GPAW was used to calculate density of states near the Fermi level, surface energy and work function at the PBE level for 11 films with (010) faces that contain silicon, and the table reports the values obtained.

```
crystal        crystal structure    film  DOS within 0.2 eV of the Fermi level (states/eV per atom)  surface energy (J/m²)  work function (eV)
CoNiSi2(010)              Pmc2_1   5.8 Å                                                      0.783                   2.94               4.301
VCoSi(010)                  Pnma   5.3 Å                                                      1.493                   2.92               4.678
HfPtSi2(010)              Pmc2_1  20.4 Å                                                      0.547                   2.41               3.460
WMoSi4(010)               P2_1/m   9.1 Å                                                      0.477                   2.23               4.296
TaNbSi2(010)                Amm2   9.8 Å                                                      0.511                   2.09               4.011
PdPtSi2(010)              Pmc2_1  18.3 Å                                                      0.421                   1.86               4.750
HfTiSi2(010)              P2_1/m   5.6 Å                                                      0.514                   1.82               3.941
ScNbSi4(010)                Amm2   3.6 Å                                                      0.540                   1.77               4.319
TiTaSi4(010)                Amm2   7.1 Å                                                      0.461                   1.74               4.662
VWSi2Ge2(010)               Cmmm   8.0 Å                                                      0.595                   1.63               4.478
TiPdSi2(010)              Pmc2_1   9.6 Å                                                      0.556                   1.26               4.621
```

Of all entries, VCoSi(010) has the highest density of states near the Fermi level, 1.493 states/eV per atom, and PdPtSi2(010) the lowest, 0.421 states/eV per atom. The values of surface energy and density of states near the Fermi level in the table are not related in a clear way. CoNiSi2(010) and VCoSi(010) have nearly the same surface energy (2.94 J/m² and 2.92 J/m²) but clearly different densities of states near the Fermi level (0.783 states/eV per atom and 1.493 states/eV per atom).